Crystals of space group C2 compared by effective hole mass and Debye temperature

This memo covers 6 crystals of space group C2. Their effective hole mass and Debye temperature come from PBEsol calculations run in GPAW and are given in the table that follows. Do not count the mean atomic mass among the computed results. It is fixed by the formula.

| crystal | mean atomic mass (u) | hole mass (mₑ) | elastic Debye temperature (K) |
|---|---|---|---|
| V2ZnCdO7 | 35.61 | 2.4 | 329.20 |
| HfTiSe2S2 | 74.74 | 0.9 | 143.20 |
| YInSi2O7 | 33.81 | 2.3 | 517.34 |
| GeC3O8 | 19.72 | 2.1 | 722.12 |
| Ga2Cu2TeS3 | 61.29 | 0.2 | 312.99 |
| HfSnSe2S2 | 86.54 | 0.8 | 128.71 |

Whichever crystal is first by Debye temperature is last by mean atomic mass, and so on down the list, with no exceptions. Group the rows into the 3 crystals that contain sulfur and the rest. The first group has a mean Debye temperature of 194.97 K, the second a mean of 522.89 K. The highest Debye temperature in the table belongs to GeC3O8, and the lowest Debye temperature belongs to HfSnSe2S2.